This table gives the effective electron mass and band gap of 6 sheets that contain bismuth as calculated with LDA in PySCF. The structures used here had been relaxed beforehand with a different method, PBEsol.

| crystal | electron mass (mₑ) | band gap (eV) |
|---|---|---|
| LiBiBr4 | 0.380 | 2.5 |
| GeSnBi4S8 | 0.148 | 0.5 |
| GeSnBi4Se8 | 0.114 | 0.4 |
| SrBiSe2F | 0.103 | 0.6 |
| GeSnBi4Te8 | 0.099 | 0.6 |
| SrBiS2F | 0.094 | 0.7 |

Of all crystals in the table, LiBiBr4 has the largest band gap, at 2.5 eV, and GeSnBi4Se8 the smallest, at 0.4 eV. In these data the effective electron mass does not follow the band gap in any evident way. The 3 crystals that contain germanium have a mean band gap of 0.5 eV, the others one of 1.3 eV.